The values in the following table, the mean nearest-neighbour distance and minimum direct gap of 11 crystals that contain barium, were obtained from HSE06 calculations in VASP. Only the mean atomic mass is not a calculated result. It is obtained from the formula.

```
crystal    structure  mean atomic mass (u)  mean nearest-neighbour distance (Å)  minimum direct gap (eV)
BaSiF6          R-3m                 34.93                                1.836                    10.04
BaGeF6          R-3m                 40.49                                1.930                     8.51
BaSnF6          R-3m                 46.25                                2.079                     7.51
BaMoO4        I4_1/a                 49.55                                1.928                     5.74
CsBaI3          Cmcm                130.19                                3.522                     4.88
Ba2TiSnO6       P4mm                 53.72                                2.130                     4.77
Ba2ZrTiO6      Fm-3m                 50.97                                2.174                     3.90
Ba2HfTiO6     P4/mmm                 59.70                                2.167                     3.45
BaSrTe2         R-3m                120.04                                3.408                     2.95
BaNiO2          Cmcm                 57.01                                2.078                     2.92
BaBiO3           R-3                 78.86                                2.250                     2.05
```

At 10.04 eV, the minimum direct gap of BaSiF6 is the largest in the table. At the other end stands BaBiO3, whose minimum direct gap of 2.05 eV is the smallest. The minimum direct gap and the mean atomic mass largely run against each other: a larger minimum direct gap usually comes with a lower mean atomic mass. Not every pair fits, however. Compared with BaNiO2, CsBaI3 has the larger minimum direct gap, 4.88 eV against 2.92 eV, and still its mean atomic mass of 130.19 u is higher than the 57.01 u of BaNiO2. For BaSrTe2 and BaNiO2, the minimum direct gaps nearly agree at 2.95 eV and 2.92 eV, while the mean atomic masses, 120.04 u and 57.01 u, are clearly apart.